Computed lattice parameter a, effective hole mass and effective electron mass of crystals of space group P-42m that contain sulfur

Here you will find calculated values of the lattice parameter a, effective hole mass and effective electron mass for 7 crystals of space group P-42m that contain sulfur. The calculations were done with PBE in GPAW 26.7.0.

```
crystal	a (Å)	hole mass (mₑ)	electron mass (mₑ)
Li3PSe2S2	5.78	1.86	1.242
InTl2SbS4	7.82	0.64	0.398
CaZn6CdS8	5.61	0.51	0.181
Zn6BeCdS8	5.43	0.41	0.185
MgZn6CdS8	5.53	0.40	0.175
Zn2CdHgS4	5.66	0.26	0.110
ZnCdHg2S4	5.83	0.15	0.057
```

The lattice parameter a ranges from 5.43 Å for Zn6BeCdS8 to 7.82 Å for InTl2SbS4. Knowing the effective hole mass of a crystal in this set does not tell you much about its lattice parameter a.